Calculated electronic permittivity, Debye temperature and longitudinal speed of sound of crystals that contain titanium

This table contains 12 crystals that contain titanium together with their electronic permittivity, Debye temperature and longitudinal speed of sound. None of the values were taken from elsewhere, since I calculated all of them with PBE in VASP.

\begin{tabular}{lrrr}
\hline
crystal & electronic relative permittivity & elastic Debye temperature (K) & longitudinal speed of sound (km/s) \\
\hline
ZrTiPb2O6 (P4/mmm) & 7.5 & 451 & 5.88 \\
BaSrTi2O6 (Fm-3m) & 6.6 & 628 & 7.53 \\
NaTiAgWO6 (R3) & 6.4 & 313 & 4.89 \\
SrTi2PbO6 (I4mm) & 6.3 & 367 & 4.54 \\
Ba2TiPbO6 (Fm-3m) & 6.3 & 447 & 5.73 \\
Ti2SnPbO6 (P4mm) & 6.2 & 332 & 4.24 \\
BaCaTi4Pb2O12 (Amm2) & 5.5 & 367 & 4.56 \\
CaTi2PbO6 (Pmm2) & 5.3 & 379 & 4.82 \\
MgTiO3 (R3c) & 5.0 & 682 & 8.24 \\
Mg2TiGeO6 (R3) & 4.3 & 680 & 8.07 \\
TiSi2GeN4O2 (P1) & 4.2 & 593 & 7.50 \\
BaTiAlBO6 (R3) & 3.4 & 343 & 5.54 \\
\hline
\end{tabular}

I found the highest Debye temperature for MgTiO3, at 682 K, while the lowest belongs to NaTiAgWO6, at 313 K. As far as I can see, the longitudinal speed of sound tends to be higher where the Debye temperature is higher, with some exceptions. An example that breaks the pattern is SrTi2PbO6 compared with NaTiAgWO6. Its Debye temperature (367 K) is higher than that of NaTiAgWO6 (313 K), and still its longitudinal speed of sound (4.54 km/s) is lower than the 4.89 km/s of NaTiAgWO6. A further exception in my data is CaTi2PbO6 compared with BaTiAlBO6. Although the Debye temperature of CaTi2PbO6 is higher (379 K, against 343 K for BaTiAlBO6), its longitudinal speed of sound is lower, at 4.82 km/s compared with 5.54 km/s.